### Densities of states near the Fermi level of crystals of space group P3m1

LDA (VWN) calculations performed in FLEUR provide the densities of states near the Fermi level of the 17 crystals of space group P3m1 collected here. The calculations were performed on structures relaxed beforehand with PBE+D3(BJ). Unlike the other columns, the mean atomic mass is determined by the formula alone and was not calculated.

| crystal | mean atomic mass (u) | DOS within 0.2 eV of the Fermi level (states/eV per atom) |
|---|---|---|
| Ti2SeS3 | 45.15 | 0.264 |
| TiNbSeS3 | 52.65 | 0.516 |
| NaLiNbSe2 | 56.16 | 0.404 |
| Be2BiCl | 65.61 | 0.181 |
| TiMoTe2S2 | 77.19 | 0.445 |
| NbWSe2S2 | 83.13 | 0.465 |
| ReMoSe2S2 | 84.04 | 0.468 |
| PdTeS | 88.69 | 0.422 |
| AuSbPF | 92.18 | 0.530 |
| Sn3TeSe5 | 97.62 | 0.208 |
| TaReTeS3 | 98.49 | 0.960 |
| HfWSe3S | 105.22 | 0.181 |
| TiWTe2Se2 | 107.47 | 0.406 |
| In3Ag7 | 109.95 | 0.335 |
| NbWTe2Se2 | 114.98 | 0.592 |
| Hf2TeSe3 | 120.25 | 0.343 |
| PtTeSe | 133.88 | 0.345 |

Neither a rising nor a falling trend of the mean atomic mass with the density of states near the Fermi level can be identified in these data. For NaLiNbSe2 and TiWTe2Se2, the density of states near the Fermi level is almost the same (0.404 states/eV per atom versus 0.406 states/eV per atom), whereas the mean atomic mass differs clearly (56.16 u versus 107.47 u).